Values of change in volume per atom and distance to the site's neighbours for nickel-doped crystals

Each row holds one of 9 nickel-doped crystals. The columns give change in volume per atom and distance to the site's neighbours. The values come from calculations with r2SCAN in the unnamed plane-wave code.

```
crystal	crystal structure	defect	change in volume (%)	mean distance to neighbours (Å)
Ti	hcp	Ni-doped, cell of 36 atoms	-1.396	2.84
Zr3TiPt4Si4	Pm	Ni-doped, cell of 24 atoms	-1.170	2.77
MgPd2Pt5	I4/mmm	Ni-doped, cell of 32 atoms	-0.773	2.75
Mo	bcc	Ni-doped, cell of 32 atoms	-0.879	2.73
Cu3Sn	P6_3/mmc	Ni-doped, cell of 24 atoms	-0.667	2.68
AlIr	CsCl type	Ni-doped, cell of 32 atoms	-0.603	2.53
CrCuS2	R3m	Ni-doped, cell of 28 atoms	-0.511	2.47
InCuSe2	I-42d	Ni-doped, cell of 32 atoms	-0.224	2.37
ZnGa2O4	spinel	Ni-doped, cell of 28 atoms	-0.086	1.96
```

The distance to the site's neighbours ranges from 1.96 Å for Ni-doped ZnGa2O4 to 2.84 Å for Ni-doped Ti. The table shows a tendency. As the change in volume per atom grows, the distance to the site's neighbours mostly falls. One exception is Ni-doped MgPd2Pt5. Its change in volume per atom of −0.773 % exceeds the −0.879 % of Ni-doped Mo. Its distance to the site's neighbours, 2.75 Å, is nevertheless larger than the 2.73 Å of Ni-doped Mo.